### C-axis lattice thermal conductivity at 300 K, mean nearest-neighbour distance and density of crystals of space group P3m1

Using UPET 0.3.1 with PET-OMat-S+D3(BJ), the c-axis lattice thermal conductivity at 300 K, mean nearest-neighbour distance and density were calculated for 8 crystals of space group P3m1, and the results are collected in the table below.

```
crystal  c-axis lattice thermal conductivity at 300 K (W/(m K))  mean nearest-neighbour distance (Å)  density (g/cm³)
Cd3TeS2                                                    1.59                                 2.58              5.2
Zn3TeS2                                                    6.10                                 2.37              4.8
CuInS2                                                     2.61                                 2.34              4.8
ScGaN2                                                    37.38                                 1.99              4.6
GaInP2                                                    35.11                                 2.41              4.5
ScCuS2                                                     3.91                                 2.32              4.1
Al5GaN6                                                   71.38                                 1.90              3.8
Al2AsP                                                    37.38                                 2.39              3.1
```

When the crystals are compared, those with a higher c-axis lattice thermal conductivity at 300 K usually show a lower density, though there may be exceptions. ScGaN2 and ScCuS2 go against this tendency. ScGaN2 has the higher c-axis lattice thermal conductivity at 300 K of the two (37.38 W/(m K) against 3.91 W/(m K)), but its density (4.6 g/cm³) is higher than that of ScCuS2 (4.1 g/cm³). A mean c-axis lattice thermal conductivity at 300 K of 3.55 W/(m K) is found for the 4 crystals that contain sulfur, while the other crystals have a mean of 45.31 W/(m K). The highest c-axis lattice thermal conductivity at 300 K is found for Al5GaN6 and the lowest for Cd3TeS2, with values of 71.38 W/(m K) and 1.59 W/(m K).